Crystals of space group Cm: mean nearest-neighbour distance, minimum optical phonon frequency, maximum zone-centre phonon frequency without LO shift and formation energy

I ran SevenNet-0 calculations in SevenNet on 9 crystals of space group Cm, and the table below collects their mean nearest-neighbour distance, minimum optical phonon frequency, maximum zone-centre phonon frequency without LO shift and formation energy.

| crystal | mean nearest-neighbour distance (Å) | min. optical phonon at Γ (cm⁻¹) | max. phonon at Γ, no LO shift (cm⁻¹) | formation energy (eV/atom) |
|---|---|---|---|---|
| Al2B3P2N3 | 1.70 | −242.1 | 970 | −0.5743 |
| Al2In3BN6 | 1.87 | −393.6 | 864 | −0.3765 |
| Zr2HfSiO8 | 1.94 | −345.9 | 817 | −3.1282 |
| CdSnO3 | 2.12 | 41.4 | 607 | −1.3566 |
| In2Cd3SnO8 | 2.13 | 47.9 | 626 | −1.3306 |
| NbW2CN2 | 2.18 | 97.9 | 591 | −0.3554 |
| Ti3Ta4C7 | 2.18 | 83.7 | 601 | −0.8074 |
| HfTa5Si3C3 | 2.27 | 71.7 | 630 | −0.5489 |
| Zn2PbTe2Se | 2.66 | 14.0 | 176 | −0.4544 |

The maximum zone-centre phonon frequency without LO shift and the mean nearest-neighbour distance tend to move in opposite directions in this table. Compare HfTa5Si3C3 with CdSnO3: HfTa5Si3C3 has the higher maximum zone-centre phonon frequency without LO shift (630 cm⁻¹ versus 607 cm⁻¹), but a mean nearest-neighbour distance (2.27 Å) that is larger than that of CdSnO3 (2.12 Å). For maximum zone-centre phonon frequency without LO shift, the range runs from 176 cm⁻¹ for Zn2PbTe2Se up to 970 cm⁻¹ for Al2B3P2N3.

In the phonon table, a negative frequency marks an imaginary mode. Where one appears, the structure is not stable in this form.